**Worked example: lattice parameter a and formation energy of crystals of space group P3m1 that contain carbon**

The table below lists the lattice parameter a and formation energy of 11 crystals of space group P3m1 that contain carbon, all calculated with r2SCAN in VASP.

```
crystal,a (Å),formation energy (eV/atom)
SrGeCO,3.88,0.1121
GeSnCO,3.68,0.1285
Ge3Sn2Pb4C3,3.64,0.8253
AlWAsC,3.61,0.2668
Zr2Si3C5,3.28,-0.1797
Zr3Nb3C4,3.25,-0.6541
Hf3Nb3C4,3.23,-0.6860
HfTa5Ge3C3,3.22,0.1093
Hf3Ti3C4,3.18,-0.8492
TaNbVC3,3.11,-0.6405
TiNb2CN2,3.09,-1.2233
```

In most cases, the crystal with the higher formation energy also has the larger lattice parameter a. Compare Ge3Sn2Pb4C3 with SrGeCO. Although Ge3Sn2Pb4C3 has the higher formation energy of the two (0.8253 eV/atom against 0.1121 eV/atom), its lattice parameter a of 3.64 Å is smaller than the 3.88 Å of SrGeCO. Compare also HfTa5Ge3C3 with Zr3Nb3C4. With 0.1093 eV/atom against -0.6541 eV/atom, HfTa5Ge3C3 has the higher formation energy, while its lattice parameter a is smaller: 3.22 Å for HfTa5Ge3C3 and 3.25 Å for Zr3Nb3C4. The lattice parameter a is largest for SrGeCO, at 3.88 Å, and smallest for TiNb2CN2, at 3.09 Å. If we take only the 4 crystals that contain germanium, we find a mean lattice parameter a of 3.60 Å, compared with 3.25 Å for all others.

Not all of these crystals need be possible to make. The calculations do not settle that question, and some entries exist only on paper.